Computed bulk modulus and Debye temperature of crystals of space group R3m

We computed bulk modulus and Debye temperature with PET-OMAD-S in UPET for 14 crystals of space group R3m, and the table gives the results.

```
crystal       bulk modulus (GPa)  elastic Debye temperature (K)
Cs4SnTeS3                   11.4                         104.79
HgBiAs                      24.8                         110.40
Ge3Pb                       47.6                         188.06
In4BSb4As                   48.8                         204.40
Rb2IBrO6                    20.4                         225.10
Al2Ga5Bi3As4                49.6                         227.11
GeSe                        40.4                         252.91
Mg4CdS5                     56.5                         294.18
CdSnN2                     115.9                         317.08
Ga5SbAsP3                   67.3                         325.58
Ga2PN                      108.4                         448.19
Ti3Ta2Nb2N7                284.6                         579.71
ZrMoCN                     259.4                         632.24
Zr3VC2N2                   238.1                         683.28
```

For the Debye temperature, the extremes are Zr3VC2N2 (683.28 K) and Cs4SnTeS3 (104.79 K). The bulk modulus and the Debye temperature move in the same direction for most of these crystals, with a higher bulk modulus generally meaning a higher Debye temperature. Look at Ge3Pb and Rb2IBrO6 to see that the rule is not strict: Ge3Pb has a higher bulk modulus (47.6 GPa against 20.4 GPa), but a lower Debye temperature (188.06 K against 225.10 K). A mean Debye temperature of 532.10 K holds for the 5 crystals that contain nitrogen, while the rest average 214.73 K.